**Calculated bulk modulus and lattice parameter a of crystals with the cubic perovskite structure**

The following table contains calculated bulk modulus and lattice parameter a for 8 crystals with the cubic perovskite structure. The calculations were done with r2SCAN in the unnamed code.

| crystal | bulk modulus (GPa) | a (Å) |
|---|---|---|
| PbTiO3 | 193 | 3.936 |
| BaLiF3 | 80 | 3.981 |
| BaSnO3 | 158 | 4.131 |
| BaZrO3 | 163 | 4.205 |
| CsCaF3 | 55 | 4.517 |
| CsHgCl3 | 34 | 5.325 |
| CsPbCl3 | 25 | 5.673 |
| CsPbI3 | 17 | 6.333 |

In this set, the bulk modulus is highest for PbTiO3 and lowest for CsPbI3. Crystals with a larger lattice parameter a tend to have a lower bulk modulus, although the trend is not without exceptions. The tendency does not hold for BaZrO3 and BaLiF3. The lattice parameter a of BaZrO3 is larger (4.205 Å, against 3.981 Å for BaLiF3). Its bulk modulus is higher (163 GPa, against 80 GPa). A similar lattice parameter a does not imply a similar bulk modulus, as PbTiO3 and BaLiF3 show: their lattice parameters a are 3.936 Å and 3.981 Å, their bulk moduli 193 GPa and 80 GPa.